### Data brief: volume per atom and formation energy of crystals of space group Cm

The table lists the volume per atom and formation energy of 21 crystals of space group Cm, calculated with PBEsol in GPAW. No calculation was needed for the mean atomic mass, which followed from the formula.

| crystal | volume per atom (Å³) | mean atomic mass (u) | formation energy (eV/atom) |
|---|---|---|---|
| GeC7 | 7.147 | 19.59 | 0.6936 |
| TaSi4Ge4C | 18.911 | 59.58 | 0.3315 |
| Si11Ge2SnC2 | 18.210 | 37.31 | 0.2773 |
| SiSn3Pb2 | 33.672 | 133.10 | 0.1876 |
| Cu2HgSiTe3Se | 25.996 | 102.19 | -0.0663 |
| Ge2Sb2Te3SeS | 27.876 | 98.07 | -0.0996 |
| Ge2BiSbTe4Se | 29.700 | 118.37 | -0.1101 |
| AlIn5Sb4As2 | 31.238 | 103.16 | -0.1198 |
| Al5Ru3Mo3 | 14.515 | 66.00 | -0.1872 |
| Cu4I3Cl | 24.645 | 83.79 | -0.2857 |
| ScNbSi2Te8 | 26.846 | 101.24 | -0.3776 |
| Al2GaAu3S6 | 21.720 | 75.58 | -0.3947 |
| ZnCd3Se2S2 | 24.827 | 78.08 | -0.6245 |
| Tl2Ge2I3Br3 | 37.255 | 117.44 | -0.6724 |
| MgZn2CdSe4 | 24.671 | 72.92 | -0.7618 |
| MnH4BrClO2 | 13.643 | 22.92 | -1.0365 |
| HfCd2SnO6 | 13.530 | 61.80 | -1.9329 |
| Mg2GeSnO6 | 11.863 | 33.59 | -2.0173 |
| MgZnO2 | 11.854 | 30.42 | -2.0591 |
| Sc2SiGeO7 | 11.959 | 27.51 | -2.8945 |
| BaSrTi2O6 | 12.303 | 41.67 | -3.2096 |

Crystals with a larger volume per atom mostly had a higher mean atomic mass as well. Si11Ge2SnC2 and HfCd2SnO6 went against this tendency. Si11Ge2SnC2 had the larger volume per atom (18.210 Å³ against 13.530 Å³), yet its mean atomic mass (37.31 u) was lower than that of HfCd2SnO6 (61.80 u). The largest volume per atom in the table belonged to Tl2Ge2I3Br3 (37.255 Å³), the smallest to GeC7 (7.147 Å³). Averaged over the 6 crystals that contain oxygen, the volume per atom was 12.525 Å³, against 24.482 Å³ for the rest.